Calculated elastic constant C33, formation energy and elastic constant C13 of crystals that contain sulfur

We calculate elastic constant C33, formation energy and elastic constant C13 for 14 crystals that contain sulfur with MACE-MPA-0, using MACE, and list them below. The mean atomic mass is not a calculated result. It follows from the formula.

```
crystal      structure  C33 (GPa)  mean atomic mass (u)  formation energy (eV/atom)  C13 (GPa)
Tl2SnBiAsS6         P3      29.35                  91.2                     -0.3337         12
GaInS2             R3m      36.32                  62.2                     -0.4448         13
Na4OsSN2        P4/mmm      56.24                  42.8                     -0.3225         19
YTlSeS             R3m      64.00                 101.1                     -1.4520         20
Cd6TeSe2S3        P3m1      72.72                  88.0                     -0.5936         29
LiCuBi2S6           R3      77.71                  68.1                     -0.1882         45
Mg3Cu5SeS7        P3m1      97.34                  43.4                     -0.5825         42
MgZn2Cd2S5         R3m     105.77                  54.0                     -0.8424         36
Zn6TeSe3S2        P3m1     111.78                  68.4                     -0.6826         33
Sc2GaInS6           R3     118.95                  46.7                     -1.1611         54
Zn6TeS5           P3m1     120.90                  56.7                     -0.7215         36
Ga2CS              R3m     138.83                  45.9                     -0.0095         26
ZnBeS2            P3m1     183.52                  34.6                     -0.8850         43
PrTiSO2         P4/mmm     204.96                  50.6                     -2.5534         70
```

Crystals with a higher elastic constant C13 tend to have a higher elastic constant C33 as well. Not every pair follows the rule. The elastic constant C13 of LiCuBi2S6 is higher than that of Ga2CS, 45 GPa against 26 GPa, yet its elastic constant C33, 77.71 GPa, is lower than that of Ga2CS, 138.83 GPa. The highest elastic constant C13 belongs to PrTiSO2 (70 GPa), the lowest to Tl2SnBiAsS6 (12 GPa).